### Calculated density, elastic constant C33 and elastic constant C44 of crystals of space group P3m1 that contain sulfur

We start from a table of 16 crystals of space group P3m1 that contain sulfur. For each one it gives the density, elastic constant C33 and elastic constant C44, as calculated with Stillinger-Weber in LAMMPS.

| crystal | density (g/cm³) | C33 (GPa) | C44 (GPa) |
|---|---|---|---|
| Zn5Hg3S8 | 5.67 | 127.79 | 22.4 |
| Cd6Te3Se2S | 5.72 | 88.82 | 23.4 |
| Hg6SeS5 | 7.80 | 102.63 | 20.9 |
| CdHg3Se2S2 | 7.34 | 97.22 | 21.8 |
| Cd3Hg5S8 | 6.62 | 113.37 | 26.8 |
| Zn3Hg3Se5S | 6.83 | 100.63 | 21.0 |
| Zn6Cd2Se3S5 | 4.78 | 134.27 | 29.9 |
| Zn4Hg4Te5S3 | 6.88 | 96.47 | 18.3 |
| Zn3CdTe2SeS | 5.41 | 111.71 | 27.1 |
| Zn5CdSe2S4 | 4.65 | 138.40 | 30.9 |
| Cd3HgTe2SeS | 6.28 | 87.50 | 21.6 |
| Cd7HgTe2S6 | 5.54 | 105.56 | 29.0 |
| Zn3HgS4 | 5.17 | 123.76 | 21.2 |
| Cd6TeSe4S | 5.65 | 99.00 | 27.6 |
| Hg3SeS2 | 7.91 | 97.93 | 20.0 |
| Cd8TeSe3S4 | 5.37 | 106.91 | 30.9 |

The density ranges from 4.65 g/cm³ for Zn5CdSe2S4 up to 7.91 g/cm³ for Hg3SeS2. On the whole, the density decreases as the elastic constant C44 increases. Check Cd3Hg5S8 and Zn3HgS4 for yourself. Cd3Hg5S8 has the higher elastic constant C44 (26.8 GPa, against 21.2 GPa for Zn3HgS4), yet its density (6.62 g/cm³) is higher than that of Zn3HgS4 (5.17 g/cm³). An almost equal elastic constant C44 does not guarantee a similar density. Zn3Hg3Se5S and Zn3HgS4 have elastic constants C44 of 21.0 GPa and 21.2 GPa, yet densities of 6.83 g/cm³ and 5.17 g/cm³.